**Point defects in crystals that contain silicon: substitution energy and change in volume per atom**

The following table collects calculated substitution energy and change in volume per atom for 16 point defects in crystals that contain silicon. We obtain them with PET-OMat-S in UPET.

\begin{tabular}{lrrrr}
\hline
crystal & crystal structure & defect & substitution energy (eV) & change in volume (\%) \\
\hline
HfSiO4 & I4\_1/amd & Sb-doped, cell of 48 atoms & 7.1 & 2.3 \\
SiSn & P3m1 & P-doped, cell of 24 atoms & -0.1 & 0.1 \\
SiSnC2 & R3m & Al-doped, cell of 28 atoms & -1.5 & -2.1 \\
Ti7Nb3Si6 & P-62m & Sc-doped, cell of 32 atoms & 0.1 & 1.0 \\
Si7Ge & R3m & P-doped, cell of 32 atoms & 0.0 & -1.0 \\
MgSiN2 & R-3m & In-doped, cell of 28 atoms & 4.9 & 2.5 \\
LaPt2Si2 & Cmme & In-doped, cell of 30 atoms & 0.7 & 2.7 \\
Si3Ge5Sn2 & Cm & Sb-doped, cell of 30 atoms & 0.4 & 0.4 \\
W4Si7Ge & Amm2 & Zn-doped, cell of 24 atoms & 1.0 & 0.6 \\
TiNbSi4 & F222 & Zr-doped, cell of 36 atoms & 0.3 & 1.1 \\
ThCr2Si2 & I4/mmm & Hf-doped, cell of 25 atoms & 0.8 & -3.0 \\
WSi2 & P6\_222 & V-doped, cell of 27 atoms & -0.9 & -0.7 \\
Si2GeC & P3m1 & Bi-doped, cell of 36 atoms & 2.5 & 2.0 \\
TiNbSi2 & Immm & Hf-doped, cell of 32 atoms & 0.0 & 0.8 \\
TiPt6Si2 & P-6 & As-doped, cell of 27 atoms & 1.3 & 1.2 \\
SiGe & Imm2 & Sn-doped, cell of 30 atoms & 0.4 & 1.5 \\
\hline
\end{tabular}

The substitution energy ranges from -1.5 eV for Al-doped SiSnC2 to 7.1 eV for Sb-doped HfSiO4. Crystals with a higher substitution energy mostly have a larger change in volume per atom as well. The tendency does not hold for Hf-doped ThCr2Si2 and Hf-doped TiNbSi2. Although Hf-doped ThCr2Si2 has a higher substitution energy (0.8 eV against 0.0 eV), its change in volume per atom is smaller than that of Hf-doped TiNbSi2 (-3.0 % against 0.8 %). All defects here carry no charge, and their energies assume that atoms are exchanged with the pure elements.